# Table of cohesive energies: crystals that contain gallium

Calculated values of cohesive energies follow for 6 crystals that contain gallium. Method: Hartree-Fock. Program: VASP. The structures had been relaxed beforehand with r2SCAN. Mean atomic mass is not a calculated result. It follows from the formula.

| crystal | structure | cohesive energy (eV/atom) | mean atomic mass (u) |
|---|---|---|---|
| LiGaO2 | R3m | 2.9 | 27.17 |
| GaN | zinc blende | 2.5 | 41.87 |
| GaAgO2 | R-3m | 2.2 | 52.40 |
| GaAgO2 | P3m1 | 2.2 | 52.40 |
| GaAs | zinc blende | 1.7 | 72.32 |
| GaAgSe2 | P-4m2 | 1.8 | 83.88 |

Of the crystals listed, LiGaO2 has the highest cohesive energy (2.9 eV/atom). The lowest belongs to GaAs (1.7 eV/atom). Broadly, as the mean atomic mass rises here, the cohesive energy falls. One exception: GaAgSe2 has a higher mean atomic mass than GaAs, 83.88 u against 72.32 u, but a higher cohesive energy, 1.8 eV/atom against 1.7 eV/atom. Mean cohesive energy: 2.4 eV/atom for the 3 crystals that contain oxygen, 2.0 eV/atom for the rest.